Calculations with SCAN+rVV10 in VASP were carried out for 11 crystals that contain carbon. The table lists the resulting band gaps. The crystal structures had been relaxed with r2SCAN+D3(BJ) beforehand. The mean atomic mass was not a result of the calculations. It followed from the chemical formula.

\begin{tabular}{lrr}
\hline
crystal & mean atomic mass (u) & band gap (eV) \\
\hline
H16Se2C11 (P-1) & 10.56 & 1.6 \\
H16C11O2 (P-1) & 6.22 & 3.1 \\
H16C11S2 (P-1) & 7.32 & 1.9 \\
H9C12S2NO (P2\_1/c) & 9.89 & 2.8 \\
ZnH6C2 (P2\_1/c) & 10.61 & 4.7 \\
Te2H16C11 (P-1) & 13.91 & 0.5 \\
Se2C (R-3c) & 56.65 & 2.4 \\
H5SeC9ClO (P-1) & 14.33 & 1.3 \\
HgH4C3I2N (P-1) & 46.22 & 2.4 \\
CS2 (R-3c) & 25.38 & 3.1 \\
CO2 (R-3c) & 14.67 & 7.2 \\
\hline
\end{tabular}

The band gap ranged from 0.5 eV for Te2H16C11 to 7.2 eV for CO2. The band gap and the mean atomic mass appeared unrelated for this set. Of the entries, 8 contain hydrogen. Their mean band gap was 2.3 eV, against 4.2 eV for the others.